We consider 9 crystals of space group R-3m. Their Debye temperature and band gap were calculated with VASP at the LDA level and are listed below.

```
crystal  elastic Debye temperature (K)  band gap (eV)
NaBiF4                          296.45          4.440
LiBiF4                          260.35          4.158
NaSbF4                          347.55          3.662
SrMgO2                          528.12          3.427
NaPF4                           322.14          3.252
CuScO2                          458.42          2.191
AlAuO2                          430.89          0.765
Si3Ge                           525.70          0.308
Ti2VB6                         1212.74          0.000
```

The highest Debye temperature is found for Ti2VB6 and the lowest for LiBiF4. As the band gap increases, the Debye temperature mostly decreases. Not every pair follows this pattern. For SrMgO2 the band gap is 3.427 eV and for AlAuO2 it is 0.765 eV, so SrMgO2 has the larger band gap, yet the Debye temperature of SrMgO2, 528.12 K, is higher than the 430.89 K of AlAuO2. For the 4 crystals that contain fluorine, the Debye temperature averages 306.62 K, against 631.17 K for the other crystals.